Sheets that contain sulfur: mean nearest-neighbour distance and net spin moment per atom

Below are 12 sheets that contain sulfur. For each, mean nearest-neighbour distance and net spin moment per atom were calculated with LDA, using SIESTA.

| crystal | form | mean nearest-neighbour distance (Å) | net moment per atom (μB) |
|---|---|---|---|
| Hf2VS6 | single layer | 2.424 | 0.11 |
| V2TeSeS2 | single layer | 2.402 | 0.23 |
| VSnS4 | single layer | 2.386 | 0.04 |
| CrSBr | 2 layers | 2.383 | 1.00 |
| VS2 | 2 layers | 2.313 | 0.00 |
| Cr4S3Br4O | single layer | 2.257 | 1.00 |
| Cr2SBr2O | single layer | 2.242 | 1.00 |
| MnS | single layer | 2.208 | 0.50 |
| Cr4SBr4O3 | single layer | 2.150 | 1.00 |
| MnC2S2N2 | single layer | 1.427 | 0.14 |
| NiC2S2N2 | single layer | 1.422 | 0.25 |
| CoC2S2N2 | single layer | 1.416 | 0.14 |

No clear link between the net spin moment per atom and the mean nearest-neighbour distance appears here. The crystals that contain bromine number 4. Their net spin moment per atom is 1.00 μB on average, against 0.18 μB for the others.